Results on density and formation energy for crystals of space group P4mm

For 7 crystals of space group P4mm, the density and formation energy have been calculated with PET-OMAD-S+D3(BJ), using UPET 0.3.1. The results are collected in the table below.

```
crystal       density (g/cm³)  formation energy (eV/atom)
Cs2Sn2Br3Cl3            4.098                     -1.5145
MgHfS3                  4.167                     -1.2458
YSc2InN4                6.017                     -1.5513
Sc2GaInN4               6.293                     -1.1192
Sc2AlInN4               5.601                     -1.3608
SrHfS3                  5.148                     -1.8686
BaHfS3                  5.820                     -2.0043
```

The highest density in the table belongs to Sc2GaInN4 (6.293 g/cm³), the lowest to Cs2Sn2Br3Cl3 (4.098 g/cm³). The values of formation energy and density do not appear to be related in any systematic way here. Taking separately the 3 crystals that contain indium, one obtains a mean density of 5.970 g/cm³. The other crystals give a mean of 4.808 g/cm³.